Calculations with r2SCAN in VASP give the maximum atomic spin moment and minimum direct gap shown here. The set holds 6 crystals of three elements. Before these calculations, the crystal structures had been relaxed with another method, PBE. One column is different. The mean atomic mass comes from the formula, not from the calculations.

```json
[
  {"crystal": "Mn2TeSe (P-6m2)", "max. spin moment of an atom (μB)": 4.3, "minimum direct gap (eV)": 1.188, "mean atomic mass (u)": 79},
  {"crystal": "CsFeS2 (Immm)", "max. spin moment of an atom (μB)": 3.3, "minimum direct gap (eV)": 1.578, "mean atomic mass (u)": 63},
  {"crystal": "RbFeTe2 (C2/c)", "max. spin moment of an atom (μB)": 3.3, "minimum direct gap (eV)": 0.924, "mean atomic mass (u)": 99},
  {"crystal": "YCrO3 (R-3c)", "max. spin moment of an atom (μB)": 2.8, "minimum direct gap (eV)": 2.554, "mean atomic mass (u)": 38},
  {"crystal": "Mn2BiI (P-6m2)", "max. spin moment of an atom (μB)": 4.3, "minimum direct gap (eV)": 0.946, "mean atomic mass (u)": 111},
  {"crystal": "MnGa2O4 (spinel)", "max. spin moment of an atom (μB)": 4.5, "minimum direct gap (eV)": 1.602, "mean atomic mass (u)": 37}
]
```

Look at mean atomic mass and minimum direct gap side by side. A higher mean atomic mass usually comes with a smaller minimum direct gap. YCrO3 goes against this. Its mean atomic mass is higher than that of MnGa2O4, 38 u against 37 u. Yet its minimum direct gap is larger: 2.554 eV against 1.602 eV. Minimum direct gap spans from 0.924 eV for RbFeTe2 to 2.554 eV for YCrO3. So YCrO3 has the largest minimum direct gap and RbFeTe2 the smallest minimum direct gap.